We calculated the electronic permittivity and transverse speed of sound of 8 crystals of space group Cm that contain phosphorus with PBEsol. The calculations used VASP 6.6.1. The table gives the results. Mean atomic masses are taken from the formula alone.

```
crystal    mean atomic mass (u)  electronic relative permittivity  transverse speed of sound (km/s)
NaPTeH2O3                    29                               3.5                             1.934
KPTeH2O3                     31                               3.3                             2.056
RbPTeH2O3                    37                               3.3                             1.912
Al4GaAsP4                    38                               9.0                             3.897
Al2AsP                       40                               8.9                             3.725
CsPTeH2O3                    43                               3.3                             1.735
AlGa2AsP2                    51                              10.5                             3.448
Al6SbAs4P                    51                               9.9                             3.183
```

In most cases, a higher transverse speed of sound goes with a higher electronic permittivity. Al4GaAsP4 and AlGa2AsP2 go against this trend. The transverse speed of sound of Al4GaAsP4 is higher (3.897 km/s against 3.448 km/s). Yet its electronic permittivity is lower: 9.0 against 10.5.